r2SCAN calculations in GPAW 26.7.0 gave the net spin moment per atom and degree of spin polarisation near the Fermi level listed here for 10 crystals of space group Fm-3m. All crystal structures had been relaxed with another method, PBEsol, before these runs. Mean atomic masses come from the formulas, not from the calculations.

```
crystal    mean atomic mass (u)  net moment per atom (μB)  degree of spin polarisation (%)
Mn3Si                      48.2                      0.75                             87.8
KNa2VF6                    25.0                      0.20                            100.0
Ba2TaRuO6                  65.3                      0.10                             99.8
Fe3Pb                      93.7                      1.91                             64.4
Rb2KVF6                    37.5                      0.20                            100.0
Ru3Si                      82.8                      0.72                             28.0
BaLaFe2O6                  48.4                      0.81                             17.8
GaFe3                      59.3                      1.81                             62.1
KVAg2F6                    42.0                      0.18                             92.5
KVTl2F6                    61.3                      0.20                            100.0
```

Of the crystals, 3 contain iron. Their mean degree of spin polarisation near the Fermi level is 48.1 %, against 86.9 % for the others. A larger net spin moment per atom tends to go with a lower degree of spin polarisation near the Fermi level. Compare KNa2VF6 and Ba2TaRuO6: the net spin moment per atom of KNa2VF6 is larger (0.20 μB against 0.10 μB), but its degree of spin polarisation near the Fermi level is higher (100.0 % against 99.8 %).